**The distance to the site's neighbours and density of states near the Fermi level of point defects in crystals that contain germanium**

This table contains 13 point defects in crystals that contain germanium together with their distance to the site's neighbours and density of states near the Fermi level. None of the values were taken from elsewhere, since I calculated all of them with PBE in CP2K.

| crystal | crystal structure | defect | mean distance to neighbours (Å) | DOS within 0.4 eV of the Fermi level (states/eV per atom) |
|---|---|---|---|---|
| HfGe2 | Cmcm | 25% Bi | 3.0432 | 0.49 |
| SiGeSn2 | Pmm2 | 25% As | 2.6576 | 0.33 |
| WSiGe | Pmmn | 12.5% Zr | 2.7348 | 0.27 |
| MoGe2 | Pnma | 12.5% Sb | 2.9470 | 0.25 |
| Ge7Sn | Amm2 | 14.3% As | 2.5939 | 0.25 |
| Ge3C | P2/m | 25% P | 1.8372 | 0.22 |
| Si2GeSn | R3m | 25% Sb, −2.4% biaxial strain in the (0001) plane | 2.8063 | 0.21 |
| Ge4Sn | Imm2 | 12.5% As | 2.5390 | 0.21 |
| Si3Ge2C | Imm2 | 16.7% Ga, +1.6% biaxial strain in the (001) plane | 2.2489 | 0.20 |
| Si2GeC | P6_3mc | N-doped, cell of 32 atoms | 2.0810 | 0.20 |
| Si7Ge | R3 | P-doped, −1.5% biaxial strain in the (0001) plane, cell of 32 atoms | 2.3560 | 0.18 |
| Si2Ge3Sn5 | R3m | 6.67% Al | 2.5606 | 0.15 |
| Si2GeSnC2 | P3m1 | 12.5% As | 2.0703 | 0.13 |

I found the largest distance to the site's neighbours for HfGe2 with 25% Bi, at 3.0432 Å, while the smallest belongs to Ge3C with 25% P, at 1.8372 Å. Crystals with a larger distance to the site's neighbours mostly have a higher density of states near the Fermi level as well, though this is a tendency and not a strict rule. I noticed at least one case that does not fit. With 2.5606 Å, the distance to the site's neighbours of Si2Ge3Sn5 with 6.67% Al is larger than the 1.8372 Å of Ge3C with 25% P, but the density of states near the Fermi level of Si2Ge3Sn5 with 6.67% Al is lower, at 0.15 states/eV per atom against 0.22 states/eV per atom. Likewise, Si2GeSn with 25% Sb has a larger distance to the site's neighbours than Ge7Sn with 14.3% As (2.8063 Å and 2.5939 Å), while the density of states near the Fermi level I calculated for Si2GeSn with 25% Sb, 0.21 states/eV per atom, is lower than the 0.25 states/eV per atom I got for Ge7Sn with 14.3% As.